For 16 crystals that contain scandium I give here the density and volume per atom. The values come from my own calculations with MACE-MPA-0, run in MACE. Mean atomic masses are taken from the formula of each crystal. They are not calculated results.

```
crystal,density (g/cm³),mean atomic mass (u),volume per atom (Å³)
Sc4CoIr7 (C2/m),13.36,132,16.4
ScZr3N4 (Pm-3m),6.47,47,12.0
Sc2Ni2Sn (P4/mbm),6.32,65,17.1
ScCu2 (I4/mmm),6.26,57,15.2
SrCaScReO6 (F-43m),5.79,45,13.1
ScAgO2 (R3m),5.61,46,13.7
Sc3InN4 (Pmmm),5.37,38,11.8
Sc2GeTe3Se (Imm2),5.17,89,28.6
Mg2ScTaO6 (Fm-3m),4.75,37,13.0
YSc4N5 (C2/m),4.60,34,12.2
ScCrO3 (R3c),4.37,29,11.0
Sc3Al2N5 (Immm),4.13,26,10.4
Y2ScAlO6 (Cm),4.05,35,14.2
LiScAs2O7 (C2),3.65,29,13.0
ScAlB2N4 (P3m1),3.43,19,9.1
Sc5C3N (P6_3mc),3.35,31,15.2
```

Of the crystals listed, Sc2GeTe3Se has the largest volume per atom, 28.6 Å³, and ScAlB2N4 the smallest, 9.1 Å³. A higher mean atomic mass mostly goes with a larger volume per atom in this table. Compare ScZr3N4 and Sc5C3N. Although the mean atomic mass of ScZr3N4 (47 u) is higher than that of Sc5C3N (31 u), the volume per atom of ScZr3N4 (12.0 Å³) is smaller than that of Sc5C3N (15.2 Å³).